What follows are calculated maximum atomic spin moment and degree of spin polarisation near the Fermi level for 6 crystals that contain chlorine. I did the calculations in GPAW 26.7.0 at the LDA level. Before these calculations I had relaxed the crystal structures with PBE+D3(BJ). The mean atomic mass is not something I calculated. It follows directly from the formula.

| crystal | max. spin moment of an atom (μB) | degree of spin polarisation (%) | mean atomic mass (u) |
|---|---|---|---|
| ScVCl6 (P-31m) | 1.685 | 100 | 38.6 |
| VCl3 (R-3) | 1.777 | 100 | 39.3 |
| Fe2AsCl (P4mm) | 2.207 | 14 | 55.5 |
| NiIrCl6 (C2) | 0.957 | 81 | 58.0 |
| CuCl2 (CdI2 type) | 0.429 | 77 | 44.8 |
| TiCl3 (R-3) | 0.718 | 97 | 38.6 |

I see a general trend: a higher degree of spin polarisation near the Fermi level usually comes with a lower mean atomic mass. An exception I noticed is VCl3: its degree of spin polarisation near the Fermi level of 100 % is above the 97 % of TiCl3, but its mean atomic mass, 39.3 u, is higher than the 38.6 u I get for TiCl3.